For 9 crystals that contain cadmium I calculated the band gaps with PBE+D3(BJ), using VASP, and collected the results in the table below. Before these calculations, the structures had been relaxed with a different method, PBE. Only the mean atomic mass is not a result of the calculations, since it is just the formula weight divided by the number of atoms.

```
crystal	structure	mean atomic mass (u)	band gap (eV)
MgCdSe2	P3m1	74	1.311
CdSnTe3	R3m	123	0.000
Ga2CdS4	I-4	54	2.059
Ca2CdGe	Fmmm	66	0.000
BaCdSeO	Pm	86	0.376
Na2Li4CdCl8	I4/mmm	31	4.188
Ba2Cd2BiAsF2	P4mm	103	0.482
CdHg4Te4S	Imm2	146	0.000
ZnIn4CdO8	F-43m	55	1.032
```

There is a general tendency for the mean atomic mass to be lower when the band gap is larger, but it is a tendency, not a strict rule. Ba2Cd2BiAsF2 and Ca2CdGe go against the trend. The band gap is larger for Ba2Cd2BiAsF2 (0.482 eV versus 0.000 eV), but the mean atomic mass of Ba2Cd2BiAsF2 (103 u) is higher than that of Ca2CdGe (66 u).